**Gallium-doped crystals: change in volume per atom, density of states near the Fermi level, distance to the site's neighbours and substitution energy**

Values of change in volume per atom, density of states near the Fermi level, distance to the site's neighbours and substitution energy for 16 gallium-doped crystals follow. They were calculated with HSE06 in the unnamed plane-wave code.

```
crystal  crystal structure                      defect  change in volume (%)  DOS within 0.4 eV of the Fermi level (states/eV per atom)  mean distance to neighbours (Å)  substitution energy (eV)
Ru2B3             P6_3/mmc  Ga-doped, cell of 40 atoms                   2.7                                                        0.2                             2.32                      2.20
YB6                  Pm-3m  Ga-doped, cell of 28 atoms                   6.6                                                        0.1                             2.01                      3.55
AlPt                 P2_13  Ga-doped, cell of 32 atoms                   1.0                                                        0.2                             2.74                      2.65
FeSi             CsCl type  Ga-doped, cell of 32 atoms                   0.6                                                        0.1                             2.40                      0.53
Ti2InN            P6_3/mmc  Ga-doped, cell of 32 atoms                  −1.2                                                        0.3                             2.97                     −0.44
YB4                 P4/mbm  Ga-doped, cell of 40 atoms                   4.2                                                        0.1                             1.97                      5.08
Al5Mo                 R-3c  Ga-doped, cell of 48 atoms                   0.1                                                        0.2                             2.79                      0.31
Y5Si3             P6_3/mcm  Ga-doped, cell of 32 atoms                   0.7                                                        0.4                             3.22                      0.51
SrCuO2              P4/mmm  Ga-doped, cell of 32 atoms                   0.9                                                        0.1                             1.91                     −2.28
InRh             CsCl type  Ga-doped, cell of 32 atoms                  −1.0                                                        0.4                             2.69                     −0.23
MnAl12                Im-3  Ga-doped, cell of 26 atoms                   0.0                                                        0.2                             2.78                      0.07
ZrB2                P6/mmm  Ga-doped, cell of 24 atoms                   4.5                                                        0.1                             2.01                      2.92
Nb3Sn                Pm-3n  Ga-doped, cell of 32 atoms                  −1.0                                                        0.9                             2.86                      0.15
TaGe2               P6_222  Ga-doped, cell of 27 atoms                  −0.1                                                        0.3                             2.78                     −0.26
Hf2Ge               I4/mcm  Ga-doped, cell of 24 atoms                   0.3                                                        0.3                             2.80                      0.69
VB2                 P6/mmm  Ga-doped, cell of 24 atoms                   5.9                                                        0.3                             1.93                      4.65
```

Crystals with a larger change in volume per atom mostly have a higher substitution energy. Compared with Ga-doped Nb3Sn, Ga-doped SrCuO2 has the larger change in volume per atom (0.9 % against −1.0 %), yet its substitution energy of −2.28 eV is lower than the 0.15 eV of Ga-doped Nb3Sn. The mean change in volume per atom is 4.8 % among the 5 crystals that contain boron and 0.0 % among the others. Only neutral defects are considered, and atoms are exchanged with the pure elements.